Calculations with PBEsol in the unnamed plane-wave code provided the elastic constant C12, c-axis Drude plasma energy, elastic constant C33 and density of states near the Fermi level of 10 crystals of space group P4mm, which are presented in the following table.

| crystal | C12 (GPa) | c-axis Drude plasma energy (eV) | C33 (GPa) | DOS within 0.2 eV of the Fermi level (states/eV per atom) |
|---|---|---|---|---|
| TiTaAlRu | 92.76 | 2.6 | 159 | 1.09 |
| ZrTaNbRu3 | 154.36 | 5.0 | 283 | 0.90 |
| TiCuAgW | 126.92 | 3.9 | 221 | 0.85 |
| HfTaNbRu3 | 158.00 | 4.7 | 303 | 0.84 |
| AlNiRuMo | 129.03 | 3.6 | 291 | 0.73 |
| Zr2Nb2CN | 157.48 | 2.4 | 301 | 0.68 |
| TaAlCoPt | 147.93 | 4.1 | 345 | 0.56 |
| AlCoCu2 | 173.13 | 3.7 | 210 | 0.51 |
| Ta2CuRu | 202.46 | 3.4 | 325 | 0.48 |
| TaCuRhRu | 245.54 | 3.3 | 420 | 0.44 |

Among the crystals in the table, TiTaAlRu has the highest density of states near the Fermi level, at 1.09 states/eV per atom, and TaCuRhRu has the lowest density of states near the Fermi level, at 0.44 states/eV per atom. Crystals with a higher density of states near the Fermi level tend to have a lower elastic constant C12, although the trend is not without exceptions. HfTaNbRu3 and TaAlCoPt go against this tendency. HfTaNbRu3 has the higher density of states near the Fermi level of the two (0.84 states/eV per atom against 0.56 states/eV per atom). Yet its elastic constant C12 is higher: 158.00 GPa against 147.93 GPa. Of the crystals in the table, 4 contain copper. Their density of states near the Fermi level averages 0.57 states/eV per atom, against 0.80 states/eV per atom for the others.